### Table of volume per atom, density of states near the Fermi level and density for crystals of space group Pm-3n

The table below gives the volume per atom, density of states near the Fermi level and density for 12 crystals of space group Pm-3n, all of them calculated with r2SCAN+SOC in the unnamed code.

| crystal | volume per atom (Å³) | DOS within 0.2 eV of the Fermi level (states/eV per atom) | density (g/cm³) |
|---|---|---|---|
| V3Au | 14.126 | 1.6 | 10.3 |
| Cr3Rh | 12.112 | 1.5 | 8.9 |
| Nb3In | 18.702 | 1.5 | 8.7 |
| Nb3Au | 17.703 | 1.4 | 11.2 |
| Nb3Sn | 18.657 | 1.4 | 8.8 |
| Ta3Au | 17.614 | 1.3 | 17.4 |
| Ti3Ir | 15.561 | 1.2 | 9.0 |
| V | 13.504 | 1.1 | 6.3 |
| Zr3Au | 20.830 | 0.9 | 9.4 |
| Ta | 18.467 | 0.8 | 16.3 |
| GaRe3 | 14.602 | 0.7 | 17.9 |
| GaMo3 | 15.066 | 0.4 | 9.9 |

The calculated volume per atom is smallest for Cr3Rh, with 12.112 Å³, and largest for Zr3Au, with 20.830 Å³. Across this set, the volume per atom does not follow the density of states near the Fermi level in any clear way.